The table below lists the transverse speed of sound and lattice parameter a of 13 crystals with the half-Heusler structure, which I calculated with PBE in Quantum ESPRESSO 7.5.

<table>
<tr><th>crystal</th><th>transverse speed of sound (km/s)</th><th>a (Å)</th></tr>
<tr><td>LiZnN</td><td>4.2</td><td>4.9165</td></tr>
<tr><td>VCoSi</td><td>4.3</td><td>5.4144</td></tr>
<tr><td>TiNiSi</td><td>4.3</td><td>5.5764</td></tr>
<tr><td>LaOF</td><td>2.8</td><td>5.7722</td></tr>
<tr><td>VFeSb</td><td>2.8</td><td>5.7949</td></tr>
<tr><td>ZrNiGe</td><td>3.3</td><td>5.8918</td></tr>
<tr><td>LiZnAs</td><td>3.0</td><td>5.9662</td></tr>
<tr><td>ZrPtGe</td><td>2.4</td><td>6.1985</td></tr>
<tr><td>MnPtSb</td><td>1.7</td><td>6.2306</td></tr>
<tr><td>YNiBi</td><td>2.4</td><td>6.4904</td></tr>
<tr><td>ScAuSn</td><td>2.2</td><td>6.5094</td></tr>
<tr><td>YPdBi</td><td>2.0</td><td>6.7275</td></tr>
<tr><td>YPtBi</td><td>2.0</td><td>6.7409</td></tr>
</table>

The transverse speed of sound and the lattice parameter a tended to move in opposite directions: where the transverse speed of sound was higher, the lattice parameter a was mostly smaller. This did not hold for ZrNiGe compared with LaOF. With a higher transverse speed of sound of 3.3 km/s against 2.8 km/s, ZrNiGe still had a larger lattice parameter a, 5.8918 Å against 5.7722 Å. Taking only the 3 crystals that contain yttrium, I got a mean lattice parameter a of 6.6529 Å. The others gave a mean of 5.8271 Å. Down one group, the lattice parameter a increased at each step, as the series YNiBi 6.4904 Å, YPdBi 6.7275 Å, YPtBi 6.7409 Å showed.